For 12 crystals with the zinc-blende structure, the table gives the minimum direct gaps as calculated with GLLB-SC in GPAW. The structures come from a prior relaxation with PBE. Unlike the other columns, the mean atomic mass comes directly from the formula rather than from the calculations.

| crystal | minimum direct gap (eV) | mean atomic mass (u) |
|---|---|---|
| BN | 11.28 | 12 |
| ZnSe | 2.08 | 72 |
| SiSn | 1.00 | 73 |
| AgCl | 3.14 | 72 |
| CuBr | 2.10 | 72 |
| BAs | 3.84 | 43 |
| CdS | 2.23 | 72 |
| CuCl | 2.48 | 49 |
| AlSb | 2.45 | 74 |
| GeC | 3.86 | 42 |
| AgBr | 2.65 | 94 |
| BP | 4.09 | 21 |

A higher mean atomic mass largely goes together with a smaller minimum direct gap, though not for every pair of crystals. The tendency does not hold for AgBr and ZnSe. With a mean atomic mass of 94 u, AgBr exceeds ZnSe (72 u) in this respect, but its minimum direct gap of 2.65 eV is larger than that of ZnSe, which is 2.08 eV. For the 3 crystals that contain boron, we find a mean minimum direct gap of 6.40 eV. The remaining crystals average 2.44 eV. Along BN 11.28 eV, BP 4.09 eV, BAs 3.84 eV, one element descends its group and the minimum direct gap falls with each step.